Crystals of space group P3m1: formation energy, density and volume per atom

Using MACE with MACE-MPA-0, we calculated the formation energy, density and volume per atom for 7 crystals of space group P3m1. The table shows what came out.

| crystal | formation energy (eV/atom) | density (g/cm³) | volume per atom (Å³) |
|---|---|---|---|
| TaCoMo | 0.157 | 12.54 | 14.82 |
| LuBiO3 | −2.513 | 10.14 | 14.14 |
| ZrTiCrN3 | −1.287 | 6.48 | 9.95 |
| Al2GaCu2 | −0.138 | 5.56 | 14.97 |
| Ba3SrTaNbSe9 | −1.323 | 5.15 | 31.89 |
| SiGe | 0.020 | 3.85 | 21.74 |
| Si11Pb | 0.117 | 3.26 | 21.88 |

Of the crystals in the table, Ba3SrTaNbSe9 has the largest volume per atom, at 31.89 Å³, and ZrTiCrN3 has the smallest volume per atom, at 9.95 Å³. As a rule of thumb for this table, the volume per atom is smaller in crystals whose density is higher.

TaCoMo and ZrTiCrN3 go against this. Although TaCoMo has the higher density of the two, 12.54 g/cm³ against 6.48 g/cm³, its volume per atom is larger, 14.82 Å³ against 9.95 Å³. It may seem odd that TaCoMo is denser than ZrTiCrN3 while taking up more room per atom. The explanation is the mean atomic mass, which is 111.94 u for TaCoMo and 38.85 u for ZrTiCrN3. Because density is this mass divided by the volume per atom, the heavier atoms decide the comparison.